Results for crystals that contain nitrogen: maximum zone-centre phonon frequency without LO shift, density and Young's modulus

We calculate the maximum zone-centre phonon frequency without LO shift, density and Young's modulus of 13 crystals that contain nitrogen with PET-OMat-S, using UPET, and collect the values in the table below. The calculations do not produce the mean atomic mass. It comes directly from the chemical formula.

| crystal | structure | mean atomic mass (u) | max. phonon at Γ, no LO shift (cm⁻¹) | density (g/cm³) | Young's modulus (GPa) |
|---|---|---|---|---|---|
| TaMoCN | Pmm2 | 75.7 | 675.1 | 11.729 | 555.4 |
| Ti2TaN3 | R32 | 53.1 | 591.9 | 8.659 | 468.6 |
| HfTaNb2N4 | Pmm2 | 75.2 | 646.5 | 11.303 | 413.5 |
| Ti7CN6 | R-3m | 30.8 | 666.9 | 5.271 | 403.1 |
| ZrTaCN | P4/mmm | 74.5 | 579.8 | 10.600 | 397.9 |
| Sc7AlN8 | P2/m | 28.4 | 672.6 | 4.212 | 350.8 |
| AlInB2N4 | P-4m2 | 27.4 | 987.3 | 4.966 | 336.5 |
| Hf4NbN5 | I4/mmm | 87.7 | 564.4 | 12.609 | 331.7 |
| GaAlN2 | P-4m2 | 31.2 | 672.3 | 4.627 | 285.0 |
| Ta3GeN | Cmcm | 125.9 | 648.3 | 14.400 | 211.9 |
| Y3Sc2GaN6 | P3m1 | 42.5 | 594.2 | 5.513 | 209.4 |
| TaN | rock salt | 97.5 | 392.2 | 15.009 | 203.9 |
| Sc2AlN3 | Cmc2_1 | 26.5 | 693.2 | 3.514 | 180.2 |

TaN marks the lower end of the maximum zone-centre phonon frequency without LO shift values with 392.2 cm⁻¹, and AlInB2N4 the upper end with 987.3 cm⁻¹. Crystals with a higher maximum zone-centre phonon frequency without LO shift mostly have a lower density.

Counter to this tendency, the density of TaMoCN (11.729 g/cm³) is higher than that of Y3Sc2GaN6 (5.513 g/cm³), even though the maximum zone-centre phonon frequency without LO shift of TaMoCN is higher (675.1 cm⁻¹ vs 594.2 cm⁻¹). TaMoCN and Sc7AlN8 have nearly the same maximum zone-centre phonon frequency without LO shift (675.1 cm⁻¹ and 672.6 cm⁻¹) but clearly different values of the density (11.729 g/cm³ and 4.212 g/cm³). Among the 4 crystals that contain aluminium, the mean maximum zone-centre phonon frequency without LO shift is 756.4 cm⁻¹, against 595.5 cm⁻¹ for all other entries.